Each of the 12 crystals of space group P6_3/mmc below appears with its volume per atom and maximum atomic spin moment. The values come from calculations with PBE in VASP 6.6.1.

```
crystal      volume per atom (Å³)  max. spin moment of an atom (μB)
La2MnGa3                    21.56                               3.3
Mn3Co9Si                    11.49                               2.1
NbFe2                       12.99                               1.4
Y3Co7B2                     13.08                               1.3
Y10MnCd3                    28.08                               1.2
Ti2V2Co5Ru3                 13.31                               1.1
Zr2NiAs2                    17.70                               0.0
CaV9Rh                      16.34                               0.0
HfVB2                       11.95                               0.0
Ta2GaCo3                    13.24                               0.0
Ta9CoRe4                    17.31                               0.0
Ta2V3Si                     14.76                               0.0
```

The volume per atom and the maximum atomic spin moment show no clear relation in this table. For NbFe2 the volume per atom is 12.99 Å³ and for Ta2GaCo3 it is 13.24 Å³, almost the same, but the maximum atomic spin moment reaches 1.4 μB and 0.0 μB respectively.

The densities from PBE usually come out slightly too low, because the volumes it gives are slightly larger than measured.